Calculations with PBE in VASP provided the outward shift of the neighbours and density of states near the Fermi level for the 13 silver vacancies in the following table.

| crystal | crystal structure | defect | mean outward shift of neighbours (Å) | DOS within 0.4 eV of the Fermi level (states/eV per atom) |
|---|---|---|---|---|
| Ag2F | CdI2 type | Ag vacancy, cell of 26 atoms | 0.066 | 0.12 |
| Mg2CuAgSb2 | R3m | Ag vacancy, cell of 23 atoms | -0.192 | 0.19 |
| Ag5Au3 | P-6m2 | Ag vacancy (site 1 of 3), cell of 23 atoms | -0.036 | 0.29 |
| LiAlAg2 | Heusler | Ag vacancy, cell of 31 atoms | -0.078 | 0.30 |
| Ag3Sb | Pmm2 | Ag vacancy (site 3 of 3), cell of 31 atoms | -0.018 | 0.32 |
| AlCu2Ag | P3m1 | Ag vacancy, cell of 35 atoms | -0.045 | 0.33 |
| InAg9SnSb | P4mm | Ag vacancy (next to 8 Ag, 2 In and 2 Sn), cell of 23 atoms | -0.024 | 0.34 |
| CoAgAs4 | P2_1/c | Ag vacancy, cell of 23 atoms | 0.015 | 0.38 |
| AgPb | CsCl type | Ag vacancy, cell of 31 atoms | -0.038 | 0.40 |
| SrAg2 | Imma | Ag vacancy, cell of 23 atoms | 0.002 | 0.41 |
| Ta2Al5Ag | P4/mmm | Ag vacancy, cell of 31 atoms | -0.058 | 0.57 |
| Ag2O | CdI2 type | Ag vacancy, cell of 26 atoms | 0.150 | 0.62 |
| AgW3 | P2/m | Ag vacancy, cell of 23 atoms | -0.052 | 0.69 |

The density of states near the Fermi level ranges from 0.12 states/eV per atom for the Ag vacancy in Ag2F to 0.69 states/eV per atom for the Ag vacancy in AgW3. In this set of crystals, the density of states near the Fermi level does not follow the outward shift of the neighbours in any clear way.